**Calculated effective hole masses of crystals that contain tellurium**

The table lists the effective hole masses of 7 crystals that contain tellurium, calculated with PBE+D2 in Quantum ESPRESSO 7.5. The geometries come from an earlier relaxation with rev-vdW-DF2. Mean atomic masses are given for reference. They follow from the chemical formulas and are not results of the calculations.

| crystal | structure | hole mass (mₑ) | mean atomic mass (u) |
|---|---|---|---|
| Mo4Te5Se3 | Pm | 1.315 | 105 |
| ScGe2SbTe5 | P3m1 | 0.116 | 106 |
| Ge4TeSe2S | Cm | 0.406 | 76 |
| Ge4TeSe2S | Pm | 0.510 | 76 |
| MoTeSe | Pm | 1.586 | 101 |
| MoTeSe | Imm2 | 1.344 | 101 |
| MoTe2 | P6_3/mmc | 1.352 | 117 |

Of the crystals in the table, MoTeSe (Pm) has the largest effective hole mass at 1.586 mₑ, and ScGe2SbTe5 has the smallest, at 0.116 mₑ. No consistent pattern links the effective hole mass to the mean atomic mass in these data.